Each row is one of 11 films that contain nickel. The columns hold the density of states near the Fermi level and mean nearest-neighbour distance. We calculated them in SIESTA 5.4.2 with PBEsol.

| crystal | crystal structure | film | DOS within 0.2 eV of the Fermi level (states/eV per atom) | mean nearest-neighbour distance (Å) |
|---|---|---|---|---|
| NiPt(110) | – | 8 Å, Pt at the surface | 1.64 | 2.5482 |
| KNi2Se2(100) | I4/mmm | 7.8 Å | 1.07 | 2.5094 |
| VNiPt(001) | C2/c | 6.4 Å | 0.91 | 2.5020 |
| NiPdBi2(11-20) | P-3m1 | 6.4 Å | 0.84 | 2.6760 |
| NiCu2(100) | Immm | 6.2 Å | 0.83 | 2.4210 |
| TiNiSi2(100) | Pmn2_1 | 5.7 Å | 0.72 | 2.3998 |
| TiTaNi2Si4(001) | – | 10 Å, Ta at the surface | 0.64 | 2.3541 |
| NiAs2(001) | Pnnm | 5.4 Å | 0.57 | 2.2715 |
| Al2NiRh(110) | P4/mmm | 4.2 Å | 0.54 | 2.4873 |
| Ni3Sb4(001) | C2/m | 10.4 Å | 0.46 | 2.5577 |
| Li4NiPdAs4(100) | C2/m | 18.9 Å | 0.22 | 2.5271 |

NiPt(110) has the highest density of states near the Fermi level in the table, at 1.64 states/eV per atom. Li4NiPdAs4(100) has the lowest density of states near the Fermi level, at 0.22 states/eV per atom. The mean nearest-neighbour distance and the density of states near the Fermi level do not follow each other in any clear way in this set. Here is a pair with almost the same mean nearest-neighbour distance: NiPt(110) at 2.5482 Å, Ni3Sb4(001) at 2.5577 Å. The density of states near the Fermi level tells them apart. It is 1.64 states/eV per atom for NiPt(110) and 0.46 states/eV per atom for Ni3Sb4(001).